Calculated maximum shift of a host atom and outward shift of the neighbours for point defects in crystals that contain copper

We ran r2SCAN+rVV10 calculations in the unnamed plane-wave code for 9 point defects in crystals that contain copper. The table gives the resulting maximum shift of a host atom and outward shift of the neighbours for each of them.

| crystal | crystal structure | defect | max. shift of a host atom (Å) | mean outward shift of neighbours (Å) |
|---|---|---|---|---|
| Cu2SO4 | Fddd | O vacancy, cell of 27 atoms | 0.282 | -0.279 |
| CuAgHgSnTe4 | I-4 | Hg vacancy, cell of 31 atoms | 0.287 | -0.268 |
| CuBi | NiAs type | Bi vacancy, cell of 31 atoms | 0.114 | 0.041 |
| Ni4CuAuSn2 | R-3m | Ni vacancy (next to 1 Au, 3 Cu, 6 Ni and 4 Sn), cell of 31 atoms | 0.257 | -0.021 |
| CoCuSi4 | R-3m | Cu vacancy, cell of 23 atoms | 0.248 | -0.101 |
| CuAgI2 | P3m1 | I vacancy (next to 1 Ag and 3 Cu), cell of 35 atoms | 2.453 | 2.386 |
| CuAu5Sn6 | P-3m1 | Au vacancy (site 3 of 3), cell of 35 atoms | 0.140 | -0.124 |
| GaInCu2O4 | Pmma | O vacancy (next to 1 Cu, 2 Ga and 1 In), cell of 31 atoms | 0.798 | -0.082 |
| AlCu | P4/mmm | Cu vacancy, cell of 31 atoms | 0.140 | -0.029 |

There is no clear connection between the maximum shift of a host atom and the outward shift of the neighbours of these crystals.